# Listing of density of states near the Fermi level, change in volume per atom and maximum atomic spin moment for molybdenum-doped crystals

The table lists density of states near the Fermi level, change in volume per atom and maximum atomic spin moment for 6 molybdenum-doped crystals, calculated with PBEsol in VASP.

| crystal | crystal structure | defect | DOS within 0.4 eV of the Fermi level (states/eV per atom) | change in volume (%) | max. spin moment of an atom (μB) |
|---|---|---|---|---|---|
| TiCo3 | Cu3Au type | Mo-doped, cell of 32 atoms | 1.26 | -1.633 | 0.00 |
| AlCo | CsCl type | Mo-doped, cell of 32 atoms | 0.64 | 1.407 | 0.19 |
| TiNbCo4 | F-43m | Mo-doped, cell of 24 atoms | 1.49 | -0.656 | 0.21 |
| CrAlCo2 | Heusler | Mo-doped, cell of 32 atoms | 0.84 | 1.441 | 1.74 |
| Ti3CrN4 | Pm-3m | Mo-doped, cell of 32 atoms | 0.44 | 1.034 | 2.28 |
| AuSn | NiAs type | Mo-doped, cell of 32 atoms | 0.41 | -0.937 | 2.33 |

The largest maximum atomic spin moment belongs to Mo-doped AuSn (2.33 μB), the smallest to Mo-doped TiCo3 (0.00 μB). Across the table, maximum atomic spin moments and densities of states near the Fermi level mostly move in opposite directions. Exceptions exist, among them Mo-doped TiNbCo4 and Mo-doped TiCo3. The maximum atomic spin moment of Mo-doped TiNbCo4 is larger (0.21 μB versus 0.00 μB), while its density of states near the Fermi level is higher (1.49 states/eV per atom versus 1.26 states/eV per atom).